We calculated minimum optical phonon frequency and band gap for 10 crystals of space group C2/m. All values come from r2SCAN calculations carried out in the unnamed plane-wave code.

```
crystal    min. optical phonon at Γ (cm⁻¹)  band gap (eV)
YSc4N5                                 179           0.40
WAs2                                   120           0.00
Sc3In2N5                               118           1.81
Na2HfZnO4                              108           3.60
Ge3C                                   105           0.00
HfSn3O8                                 97           2.71
ThHf2O6                                 97           5.62
InAu7O4                                 11           0.68
Sn5PbTe6                               -45           0.25
InAlN2                                -160           1.98
```

In this table, band gap and minimum optical phonon frequency show no clear relation to each other. Averaged over the 3 crystals that contain hafnium, the band gap is 3.98 eV, while the remaining crystals average 0.73 eV.

Some frequencies in this phonon table are listed as negative. These are imaginary frequencies, and they indicate that the structure is not stable in the form given here.